The 10 films with (110) faces in this table are compared by mean nearest-neighbour distance and surface energy. The calculations used PBEsol and were run in VASP.

| crystal | crystal structure | film | mean nearest-neighbour distance (Å) | surface energy (J/m²) |
|---|---|---|---|---|
| InAlSb2(110) | I-42d | 6.7 Å | 2.7007 | 0.56 |
| Ni2AgSn(110) | Heusler | 8.6 Å | 2.5929 | 1.26 |
| Nb2PtRu(110) | P4/mmm | 6.0 Å | 2.6571 | 2.61 |
| CdO(110) | rock salt | 11.7 Å | 2.3000 | 1.36 |
| VSbSe4(110) | Imma | 10.3 Å | 2.4507 | 0.21 |
| Al3Cu2Ag(110) | P2/m | 9.5 Å | 2.4467 | 0.87 |
| AlCuSe2(110) | I-42d | 5.9 Å | 2.3578 | 0.41 |
| La2YCu3O6(110) | C2/m | 3.6 Å | 1.8850 | 0.76 |
| Al2CoNi(110) | P4/mmm | 8.0 Å | 2.4170 | 2.06 |
| Hf3AlN(110) | Cmcm | 12.6 Å | 2.2998 | 2.47 |

The mean nearest-neighbour distance ranges from 1.8850 Å for La2YCu3O6(110) to 2.7007 Å for InAlSb2(110). Here the mean nearest-neighbour distance and the surface energy do not vary together in any recognizable way.